## Electron–phonon coupling constant and basal-plane phonon-limited resistivity at 300 K of crystals of two elements

Using the unnamed code with PBEsol, electron–phonon coupling constant and basal-plane phonon-limited resistivity at 300 K were calculated for 14 crystals of two elements. The table gives the results.

| crystal | structure | electron–phonon coupling λ | basal-plane phonon-limited resistivity at 300 K (μΩ cm) |
|---|---|---|---|
| Al2Cu | P-3m1 | 0.28 | 4.60 |
| Al3Ni2 | P-3m1 | 0.14 | 4.66 |
| Cu3Sn | I4/mmm | 0.26 | 5.32 |
| IrRu | R-3m | 0.49 | 5.90 |
| AlRu5 | P-6m2 | 0.35 | 9.17 |
| Li3Zn2 | R-3m | 0.50 | 11.19 |
| AgPt2 | I4/mmm | 0.41 | 13.23 |
| Ta3Nb | P4/mmm | 1.01 | 14.53 |
| Ta3Nb2 | I4/mmm | 1.05 | 15.07 |
| Rh3Mo | P6_3/mmc | 0.42 | 17.68 |
| AgRu3 | I4/mmm | 0.84 | 19.95 |
| SnP3 | R-3m | 0.44 | 50.13 |
| Zr3N | R-3c | 0.50 | 64.97 |
| Hf2Al | I4/mcm | 0.56 | 66.61 |

The electron–phonon coupling constant ranges from 0.14 for Al3Ni2 to 1.05 for Ta3Nb2. A higher basal-plane phonon-limited resistivity at 300 K tends to come with a larger electron–phonon coupling constant in this set.

Compare SnP3 with Ta3Nb. The basal-plane phonon-limited resistivity at 300 K of SnP3 is 50.13 μΩ cm, that of Ta3Nb 14.53 μΩ cm, and yet the electron–phonon coupling constant of SnP3 (0.44) is smaller than that of Ta3Nb (1.01). Zr3N is a further exception: its basal-plane phonon-limited resistivity at 300 K of 64.97 μΩ cm is higher than the 15.07 μΩ cm of Ta3Nb2, yet its electron–phonon coupling constant, 0.50, is smaller than that of Ta3Nb2 (1.05). Mean electron–phonon coupling constant: 0.33 for the 4 crystals that contain aluminium, 0.59 for all others.